**Crystals of four elements: elastic constant C13, Young's modulus, minimum optical phonon frequency and Debye temperature**

What follows are the calculated elastic constant C13, Young's modulus, minimum optical phonon frequency and Debye temperature of 17 crystals of four elements. The method was PET-OMAD-S, and the program was UPET 0.3.1.

| crystal | structure | C13 (GPa) | Young's modulus (GPa) | min. optical phonon at Γ (cm⁻¹) | elastic Debye temperature (K) |
|---|---|---|---|---|---|
| Zr3HfWC5 | R3m | 151 | 407.71 | 87 | 598.6 |
| TaVWC3 | P3m1 | 246 | 397.38 | 85 | 541.0 |
| Nb2VCN2 | I4mm | 118 | 387.61 | 122 | 687.2 |
| NbVBC | R3m | 167 | 385.31 | 191 | 728.0 |
| ScAlGaN3 | I4mm | 158 | 362.55 | 145 | 823.9 |
| ScGaIn2N4 | R-3m | 95 | 244.37 | 89 | 533.2 |
| MgIn2GeN4 | I-4 | 114 | 168.66 | 130 | 463.8 |
| AlGa7As6N2 | R3 | 40 | 115.53 | 76 | 358.4 |
| Y3Sc2InP6 | P3m1 | 61 | 113.77 | 55 | 382.8 |
| Al2GaInP4 | P-42m | 60 | 97.91 | 68 | 393.6 |
| Al2GaSb2P | P3m1 | 32 | 76.16 | 41 | 296.2 |
| Ga3InB2Sb6 | P3m1 | 33 | 72.11 | 25 | 247.0 |
| CaAl2GaAs | P3m1 | 35 | 62.87 | 82 | 305.4 |
| GeSnTeS | R3m | 30 | 59.49 | 69 | 228.3 |
| ZnInBiTe | R3m | 23 | 44.29 | 29 | 167.6 |
| Cd4TeSe2S | P3m1 | 34 | 40.87 | 26 | 180.1 |
| TiZnCdSe4 | I-4 | 21 | 33.50 | 57 | 179.7 |

Look down the table, and a pattern appears. A higher minimum optical phonon frequency generally goes with a higher Debye temperature. MgIn2GeN4 and Zr3HfWC5 break the pattern. The minimum optical phonon frequency of MgIn2GeN4, 130 cm⁻¹, is higher than the 87 cm⁻¹ of Zr3HfWC5. Even so, its Debye temperature is lower: 463.8 K against 598.6 K. The minimum optical phonon frequency spans a range from 25 cm⁻¹ for Ga3InB2Sb6 to 191 cm⁻¹ for NbVBC.